Distance to the site's neighbours and maximum gap near the Fermi level of lithium-doped crystals

r2SCAN calculations in VASP gave the distance to the site's neighbours and maximum gap near the Fermi level listed here for 15 lithium-doped crystals.

\begin{tabular}{lrrrr}
\hline
crystal & crystal structure & defect & mean distance to neighbours (Å) & max. gap near the Fermi level (eV) \\
\hline
BeO & P4\_2/mnm & Li-doped, cell of 32 atoms & 1.832 & 7.7 \\
Na3ClO & Pm-3m & Li-doped, cell of 40 atoms & 1.916 & 2.8 \\
MgZn3O4 & P3m1 & Li-doped, cell of 32 atoms & 1.982 & 1.9 \\
Mg2Zn3O5 & R3m & Li-doped, cell of 30 atoms & 1.996 & 2.2 \\
Al2O3 & R-3c & Li-doped, cell of 40 atoms & 2.040 & 6.9 \\
Mg2AlIN2 & I-4m2 & Li-doped, cell of 30 atoms & 2.082 & 2.5 \\
Sr2MgSO6 & Fm-3m & Li-doped, cell of 40 atoms & 2.120 & 3.3 \\
MgO & rock salt & Li-doped, cell of 32 atoms & 2.142 & 5.9 \\
K2NaAlF6 & Fm-3m & Li-doped, cell of 40 atoms & 2.157 & 8.4 \\
ZnCd3S4 & P-43m & Li-doped, cell of 32 atoms & 2.429 & 1.9 \\
SnS2 & Fd-3m & Li-doped, cell of 24 atoms & 2.652 & 1.3 \\
MgCdHgTe3 & P3m1 & Li-doped, cell of 24 atoms & 2.737 & 0.8 \\
CdTe & zinc blende & Li-doped, cell of 32 atoms & 2.741 & 1.3 \\
HgCdTe2 & R3m & Li-doped, cell of 28 atoms & 2.741 & 0.6 \\
Mg2Cd3Te5 & R3m & Li-doped, cell of 30 atoms & 2.756 & 1.7 \\
\hline
\end{tabular}

Li-doped Mg2Cd3Te5 has the largest distance to the site's neighbours in the table, 2.756 Å, and Li-doped BeO the smallest distance to the site's neighbours, 1.832 Å. Crystals with a larger maximum gap near the Fermi level mostly have a smaller distance to the site's neighbours. Compare Li-doped K2NaAlF6 and Li-doped MgZn3O4: the maximum gap near the Fermi level of Li-doped K2NaAlF6 is larger (8.4 eV against 1.9 eV), but its distance to the site's neighbours is larger (2.157 Å against 1.982 Å). Crystals that contain tellurium (4 in the table) average 2.744 Å in distance to the site's neighbours, the rest 2.123 Å.